Here are 10 crystals that contain oxygen with their density of states near the Fermi level and net spin moment per atom. Every value comes from an AM05 calculation in Quantum ESPRESSO. We used structures already relaxed with PBEsol and did not relax them again.

| crystal | DOS within 0.2 eV of the Fermi level (states/eV per atom) | net moment per atom (μB) |
|---|---|---|
| Ba2NiCu2Se2O2 (I4/mmm) | 0.531 | 0.028 |
| LaFe3O6 (P3m1) | 0.411 | 1.476 |
| TaCrO4 (Cmmm) | 0.141 | 0.500 |
| MgCrO2 (P4/mmm) | 0.611 | 0.506 |
| CrNiO3 (R3c) | 0.650 | 0.298 |
| YFeO3 (R-3c) | 0.653 | 0.552 |
| La2NiSnO6 (P4/mmm) | 0.176 | 0.043 |
| TaFePb2O6 (P4/mmm) | 0.290 | 0.388 |
| BeCo3O4 (I-42m) | 0.983 | 1.084 |
| SrRuO3 (cubic perovskite) | 0.690 | 0.236 |

The net spin moment per atom spans from Ba2NiCu2Se2O2, at 0.028 μB, to LaFe3O6, at 1.476 μB. Knowing the net spin moment per atom here tells you little about the density of states near the Fermi level. Same net spin moment per atom roughly, 0.500 μB for TaCrO4 and 0.506 μB for MgCrO2, but a clear gap in density of states near the Fermi level, 0.141 states/eV per atom against 0.611 states/eV per atom.